Crystals that contain iron: maximum atomic spin moments

This table gives calculated values of the maximum atomic spin moments for 15 crystals that contain iron. The calculations used PBE as implemented in FLEUR MaX-R8.1. The crystal structures had been relaxed with LDA before these calculations. The mean atomic mass follows from the formula alone and does not come from the calculations.

| crystal | mean atomic mass (u) | max. spin moment of an atom (μB) |
|---|---|---|
| Fe3C (Pnma) | 44.89 | 1.7 |
| Fe2As (P4/nmm) | 62.20 | 1.9 |
| FeW3 (R-3m) | 151.84 | 2.1 |
| Mn2FeCo (Pmmm) | 56.16 | 2.3 |
| Fe3Co (Cmmm) | 56.62 | 2.3 |
| CrAl2Fe (P4/mmm) | 40.45 | 2.6 |
| Fe2CoNi (P4/mmm) | 57.33 | 2.7 |
| Fe5Ni2Pt3 (P2/m) | 98.19 | 2.7 |
| Fe4Co3Pd (Im-3m) | 63.32 | 2.8 |
| MnFeCo3Pt3 (Pmmm) | 109.10 | 2.9 |
| FeNi3Pt4 (P-4m2) | 126.53 | 3.0 |
| MnFeNi6 (P4/mmm) | 57.87 | 3.1 |
| FePd3Pt4 (P-4m2) | 144.43 | 3.2 |
| FePd6Si (P4/mmm) | 90.31 | 3.3 |
| FeO (rock salt) | 35.92 | 3.6 |

- There is no obvious connection here between the mean atomic mass and the maximum atomic spin moment.
- The mean atomic mass does not settle the maximum atomic spin moment, as Fe2As and Fe4Co3Pd show. Their mean atomic mass is close (62.20 u against 63.32 u), while their maximum atomic spin moment is 1.9 μB against 2.8 μB.
- A mean maximum atomic spin moment of 3.1 μB is found for the 3 crystals that contain palladium, against 2.6 μB for all other entries.